Elastic constant C33, mean nearest-neighbour distance, longitudinal speed of sound and transverse speed of sound across crystals of space group P4/mmm that contain cobalt

Calculations with SevenNet-0 in SevenNet 0.13.0 supplied the elastic constant C33, mean nearest-neighbour distance, longitudinal speed of sound and transverse speed of sound shown for the 9 crystals of space group P4/mmm that contain cobalt in this table.

| crystal | C33 (GPa) | mean nearest-neighbour distance (Å) | longitudinal speed of sound (km/s) | transverse speed of sound (km/s) |
|---|---|---|---|---|
| Fe2CoRhN | 356.64 | 2.0511 | 5.2 | 2.285 |
| ZnCo2Si | 231.72 | 2.4094 | 6.4 | 2.911 |
| Al5CoNi4 | 203.99 | 2.4866 | 6.2 | 2.741 |
| Al2CoRu | 231.45 | 2.5260 | 6.2 | 2.822 |
| TiTaCo6 | 234.01 | 2.5381 | 5.2 | 2.415 |
| CoCuMo2 | 449.52 | 2.6076 | 6.0 | 2.019 |
| TaCo2Ru | 272.86 | 2.6180 | 4.9 | 2.205 |
| TaCo2Ir | 249.75 | 2.6273 | 4.5 | 1.983 |
| Y2Al8Co | 131.98 | 2.7433 | 5.7 | 2.927 |

The highest elastic constant C33 in the set belongs to CoCuMo2 (449.52 GPa), and the lowest belongs to Y2Al8Co (131.98 GPa). On the whole, the transverse speed of sound runs against the elastic constant C33. Where the elastic constant C33 is higher, the transverse speed of sound is usually lower.

Among the crystals that break the pattern are Fe2CoRhN and TaCo2Ir, where a higher elastic constant C33 for Fe2CoRhN (356.64 GPa against 249.75 GPa) goes with a higher transverse speed of sound (2.285 km/s against 1.983 km/s). Averaged over the 3 crystals that contain aluminium, the elastic constant C33 is 189.14 GPa, against 299.08 GPa for the rest.